## Effective electron mass and minimum direct gap of crystals that contain gallium

For 17 crystals that contain gallium, the effective electron mass and minimum direct gap were computed at the PBEsol level with FLEUR. The table gives the results. Before these calculations, all structures were relaxed with a different method, PBE. Unlike the other columns, the mean atomic mass comes from the formula and not from the calculations.

<table>
<tr><th>crystal</th><th>electron mass (mₑ)</th><th>mean atomic mass (u)</th><th>minimum direct gap (eV)</th></tr>
<tr><td>AlGaInP3 (Imm2)</td><td>0.12</td><td>50.74</td><td>1.27</td></tr>
<tr><td>LuGaIn2O6 (P-6m2)</td><td>0.20</td><td>57.03</td><td>1.30</td></tr>
<tr><td>Sc3GaN4 (R-3m)</td><td>0.34</td><td>32.58</td><td>1.53</td></tr>
<tr><td>ScGaIn2O6 (P-6m2)</td><td>0.23</td><td>44.03</td><td>1.76</td></tr>
<tr><td>Sc2Ga2InN5 (R-3m)</td><td>0.33</td><td>41.42</td><td>1.37</td></tr>
<tr><td>GaInN2 (R-3m)</td><td>0.31</td><td>53.14</td><td>0.44</td></tr>
<tr><td>GaN (wurtzite)</td><td>0.15</td><td>41.87</td><td>1.67</td></tr>
<tr><td>AlGaInN3 (P3m1)</td><td>0.27</td><td>42.26</td><td>1.72</td></tr>
<tr><td>ScAlGaN3 (Imm2)</td><td>0.49</td><td>30.61</td><td>1.99</td></tr>
<tr><td>Sc2GaN3 (Immm)</td><td>0.38</td><td>33.61</td><td>1.65</td></tr>
<tr><td>GaN (zinc blende)</td><td>0.14</td><td>41.87</td><td>1.50</td></tr>
<tr><td>Sc3Al3Ga2N8 (P3m1)</td><td>0.29</td><td>29.21</td><td>2.56</td></tr>
<tr><td>YAlGaN3 (Imm2)</td><td>0.18</td><td>37.94</td><td>1.32</td></tr>
<tr><td>Al2GaInO6 (R3)</td><td>0.29</td><td>33.45</td><td>3.04</td></tr>
<tr><td>Y2GaInN4 (P-42m)</td><td>0.21</td><td>52.30</td><td>0.38</td></tr>
<tr><td>AlGaAg2Se4 (I-4)</td><td>0.08</td><td>78.54</td><td>0.54</td></tr>
<tr><td>GaInHgTe4 (I-4)</td><td>0.07</td><td>127.93</td><td>0.53</td></tr>
</table>

In most pairs of crystals, the one with the higher mean atomic mass has the smaller effective electron mass. GaInN2 and YAlGaN3 go against this tendency. GaInN2 has the higher mean atomic mass (53.14 u against 37.94 u), yet its effective electron mass, 0.31 mₑ, is larger than that of YAlGaN3, 0.18 mₑ. The 6 crystals that contain scandium have a mean effective electron mass of 0.34 mₑ, the others one of 0.18 mₑ.